Density of states near the Fermi level and defect formation energy computed for point defects in crystals that contain silicon

I calculated the density of states near the Fermi level and defect formation energy of 9 point defects in crystals that contain silicon with PBEsol, using the unnamed plane-wave code, and the values are collected in the table below.

| crystal | crystal structure | defect | DOS within 0.4 eV of the Fermi level (states/eV per atom) | defect formation energy (eV) |
|---|---|---|---|---|
| Si2GeC | P-4m2 | Si-on-C antisite, cell of 32 atoms | 0.181 | -0.478 |
| Si7Ge | R3 | Ge-on-Si antisite (site 2 of 3), cell of 32 atoms | 0.138 | 0.188 |
| SiGeSn2 | P3m1 | Ge vacancy (next to 4 Si), cell of 31 atoms | 0.235 | 1.506 |
| CoNiPt2Si4 | Pm | Si vacancy (site 2 of 4), cell of 31 atoms | 0.338 | 2.753 |
| ThTc2Si2 | I4/mmm | Tc vacancy, +1.6% biaxial strain in the (001) plane, cell of 24 atoms | 0.846 | 1.837 |
| Si5Ge5Pb2 | P3m1 | Ge vacancy (site 3 of 5), cell of 35 atoms | 0.244 | 3.055 |
| TiNb2MoSi8 | C222 | Si vacancy (next to 1 Mo, 3 Nb, 9 Si and 1 Ti), cell of 23 atoms | 0.381 | 2.053 |
| Hf2V2SiGe | P4mm | Si-on-Ge antisite, cell of 24 atoms | 0.467 | -0.277 |
| HfPtSi2 | Pmn2_1 | Pt vacancy, cell of 31 atoms | 0.352 | 2.148 |

There is no pattern I can make out linking defect formation energy to density of states near the Fermi level for these crystals. Split by whether they contain germanium, the crystals give mean defect formation energies of 0.799 eV (those 5) and 2.198 eV (the rest). The spread in defect formation energy is set by the Ge vacancy in Si5Ge5Pb2, at 3.055 eV, and the Si-on-C antisite in Si2GeC, at -0.478 eV.